Calculated net spin moments per atom of crystals of space group P4/mmm

We calculated the net spin moments per atom of 14 crystals of space group P4/mmm with r2SCAN, using Quantum ESPRESSO 7.5, and collect the results here. All calculations start from structures relaxed with PBE. Note that the mean atomic mass comes from the formula alone, not from the calculations.

| crystal | net moment per atom (μB) | mean atomic mass (u) |
|---|---|---|
| Mn2CoPd | 2.37 | 68.81 |
| MnFeNi2 | 2.02 | 57.04 |
| MnNi2Mo | 1.21 | 67.07 |
| FeNi2Mo | 1.06 | 67.30 |
| FeNi9Pt2 | 0.88 | 81.19 |
| CoNi6Pt | 0.84 | 75.77 |
| Sr2MnCoO5 | 0.71 | 41.01 |
| Ni9PdPt2 | 0.69 | 85.40 |
| AgRh | 0.56 | 105.39 |
| TiAlCo2 | 0.29 | 48.18 |
| K2FeAuH6 | 0.27 | 33.71 |
| CoNiB2 | 0.22 | 34.81 |
| Mn2ZnPd | 0.00 | 70.42 |
| Mn2ZnAu | 0.00 | 93.06 |

We see no clear trend linking the mean atomic mass to the net spin moment per atom in this set.